## Calculated maximum shift of a host atom and defect formation energy for point defects in crystals that contain germanium

The table lists maximum shift of a host atom and defect formation energy for 8 point defects in crystals that contain germanium. I calculated every value with PBE, running GPAW.

| crystal | crystal structure | defect | max. shift of a host atom (Å) | defect formation energy (eV) |
|---|---|---|---|---|
| GeO2 | P4_12_12 | O interstitial, cell of 25 atoms | 0.84 | 4.065 |
| Si3Ge | P3m1 | Ge vacancy, cell of 35 atoms | 0.28 | 3.041 |
| Si3GePb3C5 | P3m1 | Pb vacancy (site 1 of 3), cell of 35 atoms | 0.16 | 4.102 |
| NbGe2 | P6_222 | Nb-on-Ge antisite, cell of 27 atoms | 0.10 | 2.416 |
| SiGe4C | P3m1 | Si-on-Ge antisite (site 3 of 4), cell of 24 atoms | 0.05 | −0.082 |
| Si7Ge3 | C2 | Ge-on-Si antisite (site 3 of 4), cell of 30 atoms | 0.05 | 0.040 |
| Si3Ge5 | P3m1 | Ge-on-Si antisite (site 3 of 3), cell of 32 atoms | 0.04 | −0.085 |
| Si7Ge | P-43m | Ge-on-Si antisite (next to 1 Ge and 3 Si), cell of 32 atoms | 0.04 | −0.028 |

Crystals with a higher defect formation energy mostly have a larger maximum shift of a host atom as well, though not in every case. The Pb vacancy in Si3GePb3C5 doesn't follow this. Its defect formation energy is higher than that of the O interstitial in GeO2 (4.102 eV against 4.065 eV), yet its maximum shift of a host atom, 0.16 Å, is smaller than the 0.84 Å of the O interstitial in GeO2. With 4.065 eV for the O interstitial in GeO2 and 4.102 eV for the Pb vacancy in Si3GePb3C5, the defect formation energy is close, but the maximum shift of a host atom comes out at 0.84 Å and 0.16 Å respectively. The defects are neutral, and their energies are for atoms exchanged with the pure elements.